### Table of lattice parameter a and density for crystals of the Cu3Au type that contain copper

The table below lists the lattice parameter a and density of 6 crystals of the Cu3Au type that contain copper, calculated with PBE in VASP. The mean atomic mass in the table is not a calculated result. It follows directly from the formula.

```
crystal  mean atomic mass (u)   a (Å)  density (g/cm³)
RbCu3                    69.0  4.3536              5.6
CsCu3                    80.9  4.4818              6.0
CuGe3                    70.4  4.1117              6.7
Cu3S                     55.7  3.7032              7.3
Tl3Cu                   169.2  4.7173             10.7
Hf3Cu                   149.8  4.2867             12.6
```

Crystals with a larger lattice parameter a mostly have a higher mean atomic mass as well. It does not hold for RbCu3 and CuGe3. Here the crystal with the larger lattice parameter a, RbCu3 (4.3536 Å against 4.1117 Å), is also the one whose mean atomic mass is lower (69.0 u against 70.4 u). The lattice parameter a ranges from 3.7032 Å for Cu3S up to 4.7173 Å for Tl3Cu.